Crystals that contain cadmium: calculated volumes per atom

I calculated the volumes per atom of 8 crystals that contain cadmium with PET-OMat-S in UPET and list the results in the table below. The mean atomic mass in the table is not a result of the calculations but follows directly from each formula.

| crystal | structure | mean atomic mass (u) | volume per atom (Å³) |
|---|---|---|---|
| ZnCd4HgTe6 | Pm | 123 | 35.247 |
| Mg2CdO3 | I-4m2 | 35 | 13.714 |
| Cd2Ge | antifluorite | 99 | 24.148 |
| Cd4Te3Se | R3m | 114 | 34.690 |
| MgCdSe2 | Amm2 | 74 | 28.380 |
| Cd2Pb2Te3Se | P3m1 | 138 | 40.126 |
| Cd4Se3S | P-43m | 90 | 28.923 |
| ZnCd2Te3 | P3m1 | 112 | 34.050 |

At the upper end of the volume per atom values lies Cd2Pb2Te3Se with 40.126 Å³. At the lower end lies Mg2CdO3 with 13.714 Å³. I observe a tendency for the volume per atom to increase along with the mean atomic mass, with some exceptions.

An exception is found for Cd2Ge and MgCdSe2: the mean atomic mass of Cd2Ge is higher (99 u against 74 u), yet its volume per atom is smaller (24.148 Å³ against 28.380 Å³). Among the crystals, 4 contain tellurium. Their mean volume per atom is 36.028 Å³, compared with 23.791 Å³ for the others.